For 9 crystals of two elements the degree of spin polarisation near the Fermi level and maximum atomic spin moment were computed with AM05, using SIESTA 5.4.2, and the results are listed below. The atomic positions and cell shapes were taken from a prior PBEsol relaxation. Unlike the other columns, the mean atomic mass does not depend on the calculations. It is given by the formula.

| crystal | mean atomic mass (u) | degree of spin polarisation (%) | max. spin moment of an atom (μB) |
|---|---|---|---|
| CoNi8 (I4/mmm) | 58.72 | 76 | 1.75 |
| VSe2 (Imma) | 69.63 | 96 | 1.18 |
| CoAg (WC type) | 83.40 | 75 | 1.68 |
| Fe2O3 (R-3c) | 31.94 | 91 | 0.94 |
| Ni7Pd (Fm-3m) | 64.66 | 80 | 0.70 |
| FeSi (zinc blende) | 41.97 | 68 | 1.07 |
| Ni7Ru (Fm-3m) | 63.99 | 44 | 0.75 |
| Ni7Au (Fm-3m) | 75.98 | 80 | 0.66 |
| MnAs (Pnma) | 64.93 | 37 | 1.66 |

The highest degree of spin polarisation near the Fermi level in the table belongs to VSe2 (96 %), and the lowest to MnAs (37 %). I could not see any consistent connection between the degrees of spin polarisation near the Fermi level and the maximum atomic spin moments in this set.